The table lists distance to the site's neighbours and gap between filled and empty levels for 8 point defects in crystals that contain tantalum, calculated with r2SCAN in the unnamed code.

\begin{tabular}{lrrrr}
\hline
crystal & crystal structure & defect & mean distance to neighbours (Å) & gap between filled and empty levels (eV) \\
\hline
TaNb2VO10 & Amm2 & 12.5\% Ti & 1.879 & 0.1 \\
Ta2O5 & Pmmn & 6.25\% V & 1.922 & 2.0 \\
TaNbO5 & Amm2 & W-doped, +2.4\% biaxial strain in the (001) plane, cell of 28 atoms & 1.952 & 0.0 \\
YTaO4 & P2/c & Sr-doped, cell of 24 atoms & 2.509 & 0.0 \\
Li2TaNbO6 & R3 & Mo-doped, cell of 40 atoms & 1.972 & 0.0 \\
Mg2TaN3 & C2/m & Zr-doped, cell of 36 atoms & 2.185 & 0.0 \\
Ba2TaAlO6 & Fm-3m & Hf-doped, cell of 40 atoms & 2.054 & 0.0 \\
LiTaO3 & R3c & V-doped, cell of 70 atoms & 1.922 & 3.1 \\
\hline
\end{tabular}

Crystals with a larger distance to the site's neighbours tend to have a smaller gap between filled and empty levels. The tendency does not hold for V-doped LiTaO3 compared with TaNb2VO10 with 12.5% Ti. With distance to the site's neighbours values of 1.922 Å and 1.879 Å, their gaps between filled and empty levels are 3.1 eV and 0.1 eV, so the gap between filled and empty levels of V-doped LiTaO3 is larger. Sr-doped YTaO4 has the largest distance to the site's neighbours, at 2.509 Å. TaNb2VO10 with 12.5% Ti has the smallest, at 1.879 Å. Mean distance to the site's neighbours: 1.934 Å for the 3 crystals that contain niobium, 2.118 Å for the remaining ones.